The volume per atom and formation energy given below for 10 crystals that contain silicon were obtained from r2SCAN+D3(BJ) calculations performed with the unnamed plane-wave code. The mean atomic mass is fixed by the chemical formula and is therefore not a result of the calculations.

<table>
<tr><th>crystal</th><th>volume per atom (Å³)</th><th>formation energy (eV/atom)</th><th>mean atomic mass (u)</th></tr>
<tr><td>ZrHf4Ta3Si8 (Pmm2)</td><td>16.8</td><td>-0.41</td><td>98.29</td></tr>
<tr><td>Si2Te3S (Cm)</td><td>33.0</td><td>-0.22</td><td>78.50</td></tr>
<tr><td>Zr3Si (P4_2/n)</td><td>20.3</td><td>-0.63</td><td>75.44</td></tr>
<tr><td>Zn2SiGeAs4 (I-4)</td><td>21.6</td><td>-0.24</td><td>66.40</td></tr>
<tr><td>SiTeS (Ima2)</td><td>30.5</td><td>-0.41</td><td>62.58</td></tr>
<tr><td>SiSn3O8 (C2/m)</td><td>10.8</td><td>-2.10</td><td>42.68</td></tr>
<tr><td>VSi2 (P6_422)</td><td>12.3</td><td>-0.53</td><td>35.70</td></tr>
<tr><td>Si3N4 (P6_3/m)</td><td>10.3</td><td>-1.34</td><td>20.04</td></tr>
<tr><td>SiCO4 (P-6m2)</td><td>13.2</td><td>-1.75</td><td>17.35</td></tr>
<tr><td>SiC3N4 (Pm)</td><td>7.4</td><td>0.21</td><td>15.02</td></tr>
</table>

There is a broad tendency for the volume per atom to increase with the mean atomic mass: entries with a higher mean atomic mass mostly show a larger volume per atom. The trend does not hold for ZrHf4Ta3Si8 and SiTeS. The mean atomic mass is higher for ZrHf4Ta3Si8 (98.29 u) than for SiTeS (62.58 u), but the volume per atom of ZrHf4Ta3Si8, 16.8 Å³, is smaller than the 30.5 Å³ of SiTeS.